This table holds calculated values of the shear modulus and elastic constant C44 for 9 crystals that contain lithium. The calculations were done in SevenNet 0.13.0 at the SevenNet-l3i5+D3(BJ) level.

| crystal | shear modulus (GPa) | C44 (GPa) |
|---|---|---|
| KLiNbSbO6 (R3) | 76.44 | 75.3 |
| Li3AgCl4 (R-3m) | 13.22 | 7.9 |
| LiAsO3 (R-3c) | 23.74 | 19.6 |
| Li2SbOF5 (P3_1) | 34.23 | 37.2 |
| LiPbBO4 (I-4) | 30.05 | 36.5 |
| Li2MgSb2O7 (I4/mmm) | 69.31 | 52.9 |
| Li6CdBr8 (Fm-3m) | 16.37 | 18.2 |
| LiCd5O3F5 (R3m) | 19.29 | 17.8 |
| Li2BiCl5 (I4/m) | 10.33 | 5.0 |

For the shear modulus, the two extremes are KLiNbSbO6, at 76.44 GPa, and Li2BiCl5, at 10.33 GPa. There is a general tendency for the shear modulus to be higher in crystals whose elastic constant C44 is higher.

An exception appears with Li6CdBr8 and LiCd5O3F5. The shear modulus of Li6CdBr8 is lower (16.37 GPa, against 19.29 GPa for LiCd5O3F5), even though Li6CdBr8 has the higher elastic constant C44 (18.2 GPa, against 17.8 GPa). Averaged over the 3 crystals that contain antimony, the shear modulus is 59.99 GPa, compared with 18.83 GPa for the remaining crystals.